Point defects in crystals that contain lead: calculated outward shift of the neighbours and maximum shift of a host atom

Below are 18 point defects in crystals that contain lead. For each one, unnamed-code calculations at the PBEsol level give the outward shift of the neighbours and maximum shift of a host atom shown.

```
crystal      crystal structure                                               defect  mean outward shift of neighbours (Å)  max. shift of a host atom (Å)
Na4AuPd3Pb4               C222                  Pd-on-Na antisite, cell of 24 atoms                                −0.067                           0.72
MoPbO4                  I4_1/a                         Pb vacancy, cell of 23 atoms                                 0.228                           0.67
PbCl2                     Pnma           Cl vacancy (4-fold site), cell of 23 atoms                                 0.002                           0.56
GePbC2                    P3m1     C-on-Ge antisite (site 2 of 2), cell of 32 atoms                                −0.148                           0.55
MgPbTeSe                   R3m                  Te-on-Pb antisite, cell of 28 atoms                                 0.026                           0.43
SnPb3Se4                Pmn2_1           Se vacancy (site 3 of 3), cell of 31 atoms                                −0.066                           0.38
Mg2SnPbSe4                Pmm2           Se vacancy (site 2 of 4), cell of 31 atoms                                −0.070                           0.35
Cd4PbS5                   C2/m  S vacancy (next to 4 Cd and 2 Pb), cell of 29 atoms                                −0.071                           0.31
Pb7Te2S5                  C2/m     Pb-on-S antisite (site 3 of 3), cell of 28 atoms                                 0.118                           0.22
Sn3PbTe4                  Cmmm    Te-on-Sn antisite (site 1 of 2), cell of 32 atoms                                 0.031                           0.20
Pb3SeS2                   Immm                         Se vacancy, cell of 29 atoms                                −0.084                           0.16
Pb7Se2S5                  C2/m           Pb vacancy (site 2 of 4), cell of 27 atoms                                 0.110                           0.16
Ge3SnPb2                 I-4m2                  Ge-on-Sn antisite, cell of 30 atoms                                −0.147                           0.15
SnPb6Se6S                  R3m           Pb vacancy (site 3 of 6), cell of 41 atoms                                 0.050                           0.13
Ca3La3Pb2                 R-3m                  Ca-on-La antisite, cell of 32 atoms                                 0.015                           0.09
SnPb5Se2S4                Cmmm    Sn-on-Se antisite (site 1 of 2), cell of 24 atoms                                 0.018                           0.08
PbS                  rock salt                          S vacancy, cell of 31 atoms                                −0.065                           0.07
Pb8Te4Se3S                C2/m     S-on-Se antisite (site 1 of 2), cell of 32 atoms                                −0.058                           0.06
```

Of all entries, the Pb vacancy in MoPbO4 shows the largest outward shift of the neighbours (0.228 Å) and the C-on-Ge antisite in GePbC2 the smallest (−0.148 Å). Knowing the outward shift of the neighbours of a crystal here tells you little about its maximum shift of a host atom. A similar outward shift of the neighbours does not guarantee a similar maximum shift of a host atom: the C-on-Ge antisite in GePbC2 and the Ge-on-Sn antisite in Ge3SnPb2 have −0.148 Å and −0.147 Å, but 0.55 Å and 0.15 Å.